## Results for crystals that contain sulfur: maximum zone-centre phonon frequency without LO shift, volume per atom and minimum optical phonon frequency

For 11 crystals that contain sulfur, I calculated the maximum zone-centre phonon frequency without LO shift, volume per atom and minimum optical phonon frequency with LDA in SIESTA 5.4.2, and the results are in the table below.

```
crystal    structure  max. phonon at Γ, no LO shift (cm⁻¹)  volume per atom (Å³)  min. optical phonon at Γ (cm⁻¹)
BaSiSO6        F-43m                                   669                  10.5                           -349.1
Cd2HgSeS2       P3m1                                   300                  25.4                             12.5
In4Se3S         P3m1                                   272                  27.6                             21.8
TaMoS4          Pmmn                                   423                  17.5                             27.3
HgS         wurtzite                                   323                  24.2                             28.5
MoSnSe2S2      P-6m2                                   363                  20.5                             35.1
NbMoS4         P-6m2                                   450                  17.4                             36.7
Zn4Te2SeS      P-42m                                   309                  23.3                             50.8
Na3AsS3          R3c                                   346                  20.4                             80.8
Al2CdS4       spinel                                   449                  18.9                             98.8
MnIrS4        P2_1/c                                   463                  13.7                            150.1
```

There is a tendency for a higher maximum zone-centre phonon frequency without LO shift to come with a smaller volume per atom. Against this, HgS has a higher maximum zone-centre phonon frequency without LO shift than Zn4Te2SeS (323 cm⁻¹ against 309 cm⁻¹), while its volume per atom is larger: 24.2 Å³ against 23.3 Å³.

Since LDA usually gives slightly smaller volumes than measured, the densities come out slightly too high. In the phonon table, a negative frequency stands for an imaginary one. This means the structure is not stable in this form.